Here are 14 point defects in crystals that contain niobium with their maximum shift of a host atom, defect formation energy and outward shift of the neighbours. Every value comes from a MACE-MPA-0 calculation run in MACE 0.3.16.

```
crystal,crystal structure,defect,max. shift of a host atom (Å),defect formation energy (eV),mean outward shift of neighbours (Å)
Li2TaNbO6,R3,"Nb vacancy, cell of 39 atoms",0.92,13.9,0.490
Li2NbBiO6,R3,"Bi vacancy, cell of 39 atoms",1.06,5.0,0.443
KNbO3,Amm2,"O vacancy (6-fold site), cell of 29 atoms",0.38,4.5,0.303
TaNbAl2O8,Pnc2,"Al vacancy (site 2 of 2), cell of 47 atoms",0.31,11.4,0.181
K2TaNbO6,P4mm,"O vacancy (next to 2 Ta), cell of 29 atoms",0.15,5.3,0.144
Ba2LaNbO6,C2/m,"O vacancy (3-fold site), cell of 29 atoms",0.18,5.3,0.138
NbMoCN,P3m1,"C vacancy, cell of 35 atoms",0.27,-0.1,0.133
HfNbCN,R3m,"C vacancy, cell of 27 atoms",0.08,1.3,0.068
NbN,WC type,"Nb vacancy, −0.8% biaxial strain in the (0001) plane, cell of 35 atoms",0.10,0.3,0.066
TiNbN2,P-6m2,"Ti vacancy, cell of 35 atoms",0.07,3.3,0.064
NbCrW2P2,P4mm,"Cr-on-P antisite (next to 1 Nb, 8 P and 5 W), cell of 24 atoms",0.21,1.8,-0.013
Ta2NbN3,Amm2,"Ta-on-Nb antisite, cell of 30 atoms",0.02,-0.1,-0.022
HfTaNb2N4,P3m1,"Ta-on-Nb antisite (site 1 of 2), cell of 32 atoms",0.03,0.1,-0.025
Nb3Ga2,P4/mbm,"Nb vacancy (6-fold site), cell of 29 atoms",0.30,1.8,-0.186
```

There is a clear tendency here for a larger outward shift of the neighbours to come with a higher defect formation energy. Not every crystal fits. The C vacancy in NbMoCN has an outward shift of the neighbours of 0.133 Å and the Nb vacancy in Nb3Ga2 one of -0.186 Å, so the outward shift of the neighbours of the C vacancy in NbMoCN is larger. Yet the defect formation energy of the C vacancy in NbMoCN is lower: -0.1 eV against 1.8 eV. The Nb vacancy in Li2TaNbO6 has the largest outward shift of the neighbours in the table, at 0.490 Å, and the Nb vacancy in Nb3Ga2 the smallest, at -0.186 Å.